# Bulk modulus, mean nearest-neighbour distance, Young's modulus and formation energy of crystals of space group C2/m that contain sulfur

For 8 crystals of space group C2/m that contain sulfur, bulk modulus, mean nearest-neighbour distance, Young's modulus and formation energy were calculated with PBE+D3(BJ) using VASP 6.6.1. The results are given below.

```
crystal,bulk modulus (GPa),mean nearest-neighbour distance (Å),Young's modulus (GPa),formation energy (eV/atom)
Zr3Se4S2,37,2.6114,64.24,-1.447
ZrHfSn2Se4S4,36,2.6094,48.98,-0.896
ZrHf2Se2S4,37,2.5634,65.35,-1.564
ZrHf2S6,40,2.5369,69.31,-1.684
ZrHf4S10,40,2.5358,69.06,-1.689
GeSeS,39,2.4543,54.11,-0.239
PtSnS4,42,2.4462,66.32,-0.507
As2S3,32,2.3822,59.88,-0.201
```

In general, where the Young's modulus is higher, the bulk modulus is higher too. Zr3Se4S2 and GeSeS deviate from this tendency. Zr3Se4S2 has the higher Young's modulus of the two (64.24 GPa against 54.11 GPa), yet its bulk modulus is lower than that of GeSeS (37 GPa against 39 GPa). Mean Young's modulus: 58.17 GPa for the 4 crystals that contain selenium, 66.14 GPa for the remaining crystals. Young's modulus ranges from 48.98 GPa for ZrHfSn2Se4S4 to 69.31 GPa for ZrHf2S6.